# Formation energy and mean nearest-neighbour distance across crystals of the Cu3Au type that contain gold

This page collects the calculated formation energy and mean nearest-neighbour distance of 6 crystals of the Cu3Au type that contain gold, obtained with PW91 in SIESTA 5.4.2. The mean atomic mass is not a calculated result but follows from the formula.

| crystal | formation energy (eV/atom) | mean atomic mass (u) | mean nearest-neighbour distance (Å) |
|---|---|---|---|
| AgAu3 | -0.047 | 175 | 2.953 |
| AuPd3 | -0.036 | 129 | 2.827 |
| Ti3Au | -0.242 | 85 | 2.881 |
| AuPt3 | 0.073 | 196 | 2.845 |
| Cu3Au | -0.027 | 97 | 2.673 |
| Ag3Au | -0.046 | 130 | 2.946 |

The largest mean nearest-neighbour distance belongs to AgAu3 at 2.953 Å, the smallest mean nearest-neighbour distance to Cu3Au at 2.673 Å. In most cases, a crystal with a larger mean nearest-neighbour distance has a lower formation energy. AgAu3 goes against this: its mean nearest-neighbour distance is larger than that of Ti3Au (2.953 Å against 2.881 Å), yet its formation energy is higher (-0.047 eV/atom against -0.242 eV/atom).